Below are 20 crystals of two elements with their minimum direct gaps. The values come from DD-r2SCANH calculations run in VASP. Relaxation of the structures was done earlier, using HSE06. Unlike the other columns, the mean atomic mass needs no calculation. The formula fixes it.

```
crystal             mean atomic mass (u)  minimum direct gap (eV)
LiN3 (R-3m)                         12.2                     7.57
NaN3 (R-3m)                         16.3                     8.33
SiO2 (P3_221)                       20.0                    10.68
SiO2 (I-42d)                        20.0                    10.57
SiC (P6_3mc)                        20.0                     4.69
KN3 (R-3m)                          20.3                     8.05
ZrO2 (fluorite)                     41.1                     5.86
ZrO2 (Pbcn)                         41.1                     6.63
ZrO2 (rutile)                       41.1                     5.88
ZrO2 (I4_1/amd)                     41.1                     6.78
ZnS (P4_2/mnm)                      48.7                     3.95
SnO2 (rutile)                       50.2                     3.86
SnO2 (Fd-3m)                        50.2                     5.10
SiGe (zinc blende)                  50.4                     2.49
TeO2 (P4_12_12)                     53.2                     4.80
SnS2 (Fd-3m)                        60.9                     2.52
Ta2O5 (C2/m)                        63.1                     6.14
CdS (P4_2/mnm)                      72.2                     2.68
ZnTe (wurtzite)                     96.5                     2.39
ZnTe (P6_422)                       96.5                     1.38
```

The minimum direct gap is largest for SiO2 (P3_221), at 10.68 eV, and smallest for ZnTe (P6_422), at 1.38 eV. There is a broad trend in the table. A higher mean atomic mass tends to go with a smaller minimum direct gap, though not in every case. Ta2O5 and ZnS go against this. Although Ta2O5 has the higher mean atomic mass of the two (63.1 u and 48.7 u), its minimum direct gap of 6.14 eV is larger than the 3.95 eV of ZnS. Replacing one element by the next one down its group gives no steady change in the minimum direct gap: LiN3 7.57 eV, NaN3 8.33 eV, KN3 8.05 eV.